**Calculation of density and volume per atom for crystals that contain aluminium**

The density and volume per atom of 10 crystals that contain aluminium have been calculated with MACE-MPA-0+D3(BJ), using MACE 0.3.16. The results are collected in the following table. The values of mean atomic mass were obtained from the formula, not from the calculations.

| crystal | density (g/cm³) | mean atomic mass (u) | volume per atom (Å³) |
|---|---|---|---|
| Al2SiO5 (Pnnm) | 3.09 | 20.3 | 10.87 |
| YAl3N4 (I4/mmm) | 4.58 | 28.2 | 10.24 |
| ScAl3Ga2N6 (C2/m) | 5.26 | 29.1 | 9.19 |
| Al2S3 (Cc) | 2.35 | 30.0 | 21.19 |
| Al4GaP5 (Imm2) | 2.74 | 33.3 | 20.17 |
| AlCuS2 (I-42d) | 3.54 | 38.7 | 18.15 |
| AlGaIn2N4 (Pm) | 6.08 | 47.8 | 13.06 |
| AlIn2N3 (Cmc2_1) | 6.05 | 49.8 | 13.67 |
| Y2AlIn2N5 (R-3m) | 6.72 | 50.4 | 12.46 |
| Zn3Al2GaTl3O12 (Cm) | 7.28 | 53.6 | 12.21 |

The density ranges from 2.35 g/cm³ for Al2S3 to 7.28 g/cm³ for Zn3Al2GaTl3O12. Where the mean atomic mass is higher, the density is mostly higher too.

This tendency is not followed by Al4GaP5 and YAl3N4. Although Al4GaP5 has the higher mean atomic mass (33.3 u, compared with 28.2 u for YAl3N4), its density of 2.74 g/cm³ is lower than the 4.58 g/cm³ of YAl3N4. Al4GaP5 is the less dense of the two, although its atoms are heavier. This is explained by the room they take up: the volume per atom is 20.17 Å³ for Al4GaP5, against 10.24 Å³ for YAl3N4. Since density is the mean atomic mass divided by the volume per atom, the larger volume outweighs the higher mass. The 3 crystals that contain indium have a mean density of 6.28 g/cm³. For the others, the mean is 4.12 g/cm³.